Crystals of space group R3m that contain sulfur: mean nearest-neighbour distance and bulk modulus

The mean nearest-neighbour distance and bulk modulus given here for 9 crystals of space group R3m that contain sulfur are computed values. They come from PET-OMAD-S calculations carried out with UPET.

```
crystal     mean nearest-neighbour distance (Å)  bulk modulus (GPa)
CuSiAsS                                  2.2142                  82
Mg2Zn3TeS4                               2.3850                  59
Ge4SeS7                                  2.4177                  56
Zn4CdSe4S                                2.4223                  61
ZnHgTeS                                  2.4476                  53
NbAg3Te3S                                2.5188                  25
Na2Cd3SeS3                               2.6040                  39
Sn4TeSeS6                                2.6182                  37
Hg5Te2Se2S                               2.6660                  45
```

The mean nearest-neighbour distance of Hg5Te2Se2S is the largest in this set, at 2.6660 Å. At the other end, CuSiAsS has a mean nearest-neighbour distance of 2.2142 Å. Crystals with a larger mean nearest-neighbour distance tend to have a lower bulk modulus. The trend is not strict. The trend does not hold for Hg5Te2Se2S and NbAg3Te3S. Hg5Te2Se2S has a larger mean nearest-neighbour distance than NbAg3Te3S (2.6660 Å and 2.5188 Å). Its bulk modulus of 45 GPa is still higher than the 25 GPa of NbAg3Te3S.